The table below collects the minimum optical phonon frequency and lattice parameter c of 9 crystals of the WC type, all of which were calculated with r2SCAN in VASP.

| crystal | min. optical phonon at Γ (cm⁻¹) | c (Å) |
|---|---|---|
| ZrGa | 97.8 | 4.669 |
| ZrS | 305.1 | 3.463 |
| SnS | -158.4 | 3.769 |
| ZrHf | 93.2 | 5.095 |
| NbN | 520.6 | 2.898 |
| NiAg | 94.7 | 4.392 |
| HfS | 301.5 | 3.427 |
| TiS | 323.5 | 3.215 |
| TaN | 527.3 | 2.889 |

Within this set, ZrHf has the largest lattice parameter c, at 5.095 Å, whereas TaN has the smallest lattice parameter c, at 2.889 Å. In most cases, a crystal whose minimum optical phonon frequency is higher than that of another has the smaller lattice parameter c of the two, though some pairs depart from this pattern. ZrGa runs against this tendency: its minimum optical phonon frequency of 97.8 cm⁻¹ is higher than that of SnS (-158.4 cm⁻¹), yet its lattice parameter c, 4.669 Å, is larger than the 3.769 Å found for SnS. The series TiS 3.215 Å, ZrS 3.463 Å, HfS 3.427 Å replaces one element by its heavier counterparts in the same group, but the lattice parameter c does not change monotonically along it. The mean lattice parameter c is 4.409 Å among the 3 crystals that contain zirconium and 3.432 Å among those that do not. Negative values in the phonon table should be read as imaginary frequencies. Wherever they occur, the structure cannot be regarded as stable in this form.